## Calculated band gap, electron affinity and ionisation energy of single layers

This section collects band gap, electron affinity and ionisation energy for 10 single layers. All values are my own PBEsol results from Quantum ESPRESSO. The geometries come from a prior relaxation with PBE+D3(BJ).

| crystal | band gap (eV) | electron affinity (eV) | ionisation energy (eV) |
|---|---|---|---|
| WSe2 | 1.63 | 3.486 | 5.12 |
| MoSe2 | 1.57 | 3.776 | 5.34 |
| TiS3 | 0.22 | 5.185 | 5.40 |
| PtSnSe4 | 0.77 | 4.684 | 5.45 |
| PtSe2 | 1.32 | 4.364 | 5.68 |
| ZrSnS4 | 0.19 | 6.335 | 6.53 |
| HfNCl | 2.38 | 4.315 | 6.69 |
| ZrNCl | 1.88 | 4.815 | 6.70 |
| SI2O6 | 2.10 | 5.312 | 7.41 |
| TaVO5 | 1.90 | 6.739 | 8.64 |

Where the electron affinity is larger, the ionisation energy tends to be higher too. TiS3 goes against this. Its electron affinity is larger than that of HfNCl (5.185 eV against 4.315 eV), yet its ionisation energy is lower (5.40 eV against 6.69 eV). ZrSnS4 and ZrNCl likewise go against the tendency. Although ZrSnS4 has the larger electron affinity of the two, at 6.335 eV versus 4.815 eV for ZrNCl, its ionisation energy of 6.53 eV is lower than that of ZrNCl, which is 6.70 eV.